Calculations with r2SCAN in VASP supply the volume per atom, transverse speed of sound, band gap and Young's modulus of the 10 crystals that contain beryllium shown below.

```
crystal              volume per atom (Å³)  transverse speed of sound (km/s)  band gap (eV)  Young's modulus (GPa)
Be3HgSeS3 (P3m1)                   17.558                             2.957           0.58                  106.3
Be4CdSe3S2 (I-4m2)                 18.014                             3.214           2.59                  108.8
Be2C (antifluorite)                 6.756                             9.848           1.52                  515.0
MnBeSe2 (P-4m2)                    21.161                             2.524           1.15                   73.0
BeWO4 (F-43m)                      20.024                             2.904           5.10                   80.7
BeS2 (Cccm)                        20.928                             2.676           1.43                   37.3
BeSnAs2 (I-42d)                    22.278                             2.995           0.98                  113.5
BeNi (CsCl type)                    8.680                             4.022           0.00                  266.9
BeSnSb2 (I-42d)                    28.259                             2.513           0.28                   84.6
BeTe (wurtzite)                    22.702                             2.907           2.57                  102.5
```

At the upper end of the range in transverse speed of sound stands Be2C, with 9.848 km/s. At the lower end stands BeSnSb2, with 2.513 km/s. Crystals with a higher transverse speed of sound tend, on the whole, to have a higher Young's modulus as well. The tendency does not hold for BeS2 and BeSnSb2. With a transverse speed of sound of 2.676 km/s, BeS2 lies above BeSnSb2 at 2.513 km/s, yet the Young's modulus of BeS2 is lower, with 37.3 GPa against 84.6 GPa.